**Table of formation energy, volume per atom and density for crystals of space group R3m**

Calculated values only: formation energy, volume per atom and density of 8 crystals of space group R3m, obtained with GPAW at the PBE+D3(BJ) level. The mean atomic mass is not a calculated result. It follows directly from the formula.

```
crystal   mean atomic mass (u)  formation energy (eV/atom)  volume per atom (Å³)  density (g/cm³)
MgSiN2                    20.1                      −0.896                10.825             3.08
WO2                       71.9                      −1.913                11.515            10.38
TiSeS                     53.0                      −1.150                19.442             4.52
SnSeS                     76.6                      −0.217                22.503             5.65
ZnCdAsCl                  72.0                      −0.276                26.902             4.45
ZnCdAsBr                  83.2                      −0.270                28.491             4.85
ZnCdAsI                   94.9                      −0.249                30.485             5.17
SnPbSb2                  142.4                       0.179                39.741             5.95
```

Of all entries, SnPbSb2 has the highest formation energy (0.179 eV/atom) and WO2 the lowest (−1.913 eV/atom). Crystals with a higher mean atomic mass mostly have a higher formation energy as well, though not in every case. Not every pair fits. WO2 has 71.9 u for the mean atomic mass and MgSiN2 has 20.1 u, but the formation energy of WO2 (−1.913 eV/atom) is lower than that of MgSiN2 (−0.896 eV/atom).